**Band gap, lattice parameter c and volume per atom of crystals of space group C2/c that contain tungsten**

The band gap, lattice parameter c and volume per atom shown here for 11 crystals of space group C2/c that contain tungsten were obtained by calculation, with PBEsol as the method and VASP as the program. The mean atomic mass is not a calculated result. It follows directly from the formula.

| crystal | mean atomic mass (u) | band gap (eV) | c (Å) | volume per atom (Å³) |
|---|---|---|---|---|
| YWN3 | 62.95 | 2.3 | 6.2082 | 14.832 |
| TiTa2W | 148.40 | 0.0 | 5.5741 | 16.705 |
| VWN2 | 65.70 | 0.0 | 5.5238 | 9.242 |
| TaW2Mo | 161.15 | 0.0 | 5.5044 | 16.017 |
| AlHgW2O8 | 60.27 | 0.0 | 5.0531 | 11.479 |
| AlAgW2O8 | 52.54 | 1.7 | 4.9865 | 11.141 |
| InCuW2O8 | 56.17 | 0.7 | 4.9794 | 11.514 |
| LiInW2O8 | 51.45 | 3.1 | 4.9589 | 11.544 |
| ScCuW2O8 | 50.35 | 0.8 | 4.9567 | 11.277 |
| GaCuW2O8 | 52.41 | 0.8 | 4.9250 | 10.689 |
| AlCuW2O8 | 48.85 | 0.9 | 4.9001 | 10.386 |

The mean atomic mass and the lattice parameter c tend to move together. A higher mean atomic mass usually comes with a larger lattice parameter c, but not in every case. The tendency does not always hold. For TaW2Mo the mean atomic mass is 161.15 u, for YWN3 it is 62.95 u. The lattice parameter c of TaW2Mo is 5.5044 Å, which is smaller than the 6.2082 Å of YWN3. If we separate out the 7 crystals that contain oxygen, their mean lattice parameter c is 4.9657 Å, against 5.7026 Å for the rest. Calculations with PBEsol generally underestimate band gaps relative to measured ones.